**Calculated net spin moment per atom and work function of films with (110) faces**

Listed below are the net spin moment per atom and work function of 6 films with (110) faces, each computed at the PW91 level with GPAW. Before the properties were calculated, each structure had been relaxed at the PBEsol level.

```
crystal        crystal structure                    film  net moment per atom (μB)  work function (eV)
Al2CoCu(110)              P4/mmm                   4.0 Å                     0.199                 4.5
TiFeSb(110)                    –  8 Å, Ti at the surface                     0.303                 4.1
Al3Fe2(110)                    –  7 Å, Fe at the surface                     0.434                 4.8
AlFe(110)              CsCl type                  10.1 Å                     0.590                 4.6
FeCoB(110)                  Fmmm                   7.1 Å                     1.015                 4.5
MnFePdSi(110)              F-43m                   4.1 Å                     1.281                 4.5
```

The largest net spin moment per atom in the set belonged to MnFePdSi(110), at 1.281 μB, while Al2CoCu(110) had the smallest net spin moment per atom, at 0.199 μB. The data gave no indication that the net spin moment per atom and the work function were related. Grouping the crystals showed that the 3 that contain aluminium had an average net spin moment per atom of 0.408 μB, while the remaining ones had an average of 0.866 μB.